The table below contains 8 point defects in crystals that contain palladium, together with their distance to the site's neighbours, change in volume per atom and density of states near the Fermi level as calculated in Quantum ESPRESSO with PBEsol.

| crystal | crystal structure | defect | mean distance to neighbours (Å) | change in volume (%) | DOS within 0.4 eV of the Fermi level (states/eV per atom) |
|---|---|---|---|---|---|
| Pd4Pt2Si3 | Amm2 | 16.7% Sb | 2.62 | 4.73 | 0.19 |
| SrPd2 | cubic Laves | 25% Ba | 3.29 | 1.54 | 0.44 |
| SrPd2As2 | I4/mmm | Ba-doped, cell of 25 atoms | 3.38 | 1.31 | 0.44 |
| Ti2Pd3Si2 | R3m | 25% Ge | 2.82 | 0.81 | 0.45 |
| PdIr2W | P-6m2 | 25% Au, +0.75% biaxial strain in the (0001) plane | 2.81 | 0.73 | 0.62 |
| SrPd5 | P6/mmm | Ba-doped, cell of 36 atoms | 3.36 | 0.62 | 0.85 |
| PdTeSe | P3m1 | 25% P | 2.46 | -2.60 | 0.39 |
| PdPt3Si4 | Amm2 | 16.7% Co | 2.39 | -2.99 | 0.15 |

The highest density of states near the Fermi level in the table belongs to Ba-doped SrPd5, at 0.85 states/eV per atom, and the lowest to PdPt3Si4 with 16.7% Co, at 0.15 states/eV per atom. As a general tendency, the density of states near the Fermi level is higher where the distance to the site's neighbours is larger. One exception concerns Ba-doped SrPd2As2 and PdIr2W with 25% Au. The distance to the site's neighbours is larger for Ba-doped SrPd2As2 (3.38 Å) than for PdIr2W with 25% Au (2.81 Å), while the density of states near the Fermi level of Ba-doped SrPd2As2, at 0.44 states/eV per atom, is lower than that of PdIr2W with 25% Au, at 0.62 states/eV per atom. The 3 crystals that contain silicon have a mean density of states near the Fermi level of 0.26 states/eV per atom, while the others have a mean of 0.55 states/eV per atom. For Ba-doped SrPd2As2 and Ba-doped SrPd5, the distance to the site's neighbours is nearly equal (3.38 Å and 3.36 Å), while the density of states near the Fermi level differs markedly (0.44 states/eV per atom and 0.85 states/eV per atom).